## Outward shift of the neighbours, defect formation energy and maximum shift of a host atom of point defects in crystals that contain tungsten

This table covers 7 point defects in crystals that contain tungsten. For each, it gives the outward shift of the neighbours, defect formation energy and maximum shift of a host atom, calculated with r2SCAN+D3(BJ) in GPAW.

```
crystal    crystal structure                                           defect  mean outward shift of neighbours (Å)  defect formation energy (eV)  max. shift of a host atom (Å)
W2SeS3                 P-3m1                     Se vacancy, cell of 35 atoms                                -0.069                          2.79                           0.08
WMoSe2S2                P3m1       Se vacancy (site 3 of 4), cell of 35 atoms                                -0.029                          2.93                           0.05
TaWSe2S2               P-6m2                     Se vacancy, cell of 23 atoms                                -0.076                          3.37                           0.09
WMo3Se2S6                 Cm        S vacancy (site 2 of 6), cell of 23 atoms                                -0.032                          3.60                           0.06
W2Se3S                  C2/m                      S vacancy, cell of 23 atoms                                -0.054                          3.80                           0.10
TaWSe3S                 P3m1                     Ta vacancy, cell of 23 atoms                                 0.020                          4.03                           0.10
W3MoS8                  Pmm2  S-on-W antisite (site 1 of 3), cell of 24 atoms                                 0.028                          6.19                           0.07
```

The highest defect formation energy in the table belongs to the S-on-W antisite in W3MoS8 (6.19 eV). The lowest defect formation energy belongs to the Se vacancy in W2SeS3 (2.79 eV). In most cases, a larger outward shift of the neighbours goes with a higher defect formation energy. An exception is the Se vacancy in WMoSe2S2. Its outward shift of the neighbours of -0.029 Å is larger than the -0.054 Å of the S vacancy in W2Se3S. Its defect formation energy of 2.93 eV is lower than the 3.80 eV of the S vacancy in W2Se3S.